# Computed density, bulk modulus and transverse speed of sound for a set of crystals that contain tantalum

The 9 crystals that contain tantalum considered here were each calculated with PET-MAD-S 1.6, using UPET, and their density, bulk modulus and transverse speed of sound are collected in the table.

```
crystal	density (g/cm³)	bulk modulus (GPa)	transverse speed of sound (km/s)
Ta2S5 (Pbam)	4.651	19	1.684
Ta2S5 (I4/mmm)	3.666	63	2.491
Ba2YTaO6 (Fm-3m)	7.034	140	3.432
TaVSi2 (R-3m)	7.695	152	3.036
Ta2Nb3P5 (R-3m)	8.041	154	2.647
ZrTa2MoSi2 (Fmm2)	10.274	159	3.031
ZrTaNb2N4 (P-6m2)	9.719	241	4.283
Hf4TaNb2C7 (Cm)	11.676	245	3.840
ZrTa6C7 (C2/m)	13.167	252	3.339
```

The highest transverse speed of sound in the table belongs to ZrTaNb2N4, with 4.283 km/s. At the other end of the range lies Ta2S5 (Pbam), with 1.684 km/s. The data suggest a general tendency: where the bulk modulus is higher, the transverse speed of sound is usually higher too. An exception is ZrTa2MoSi2. Its bulk modulus (159 GPa) is higher than that of Ba2YTaO6 (140 GPa), yet its transverse speed of sound, 3.031 km/s, is lower than the 3.432 km/s of Ba2YTaO6.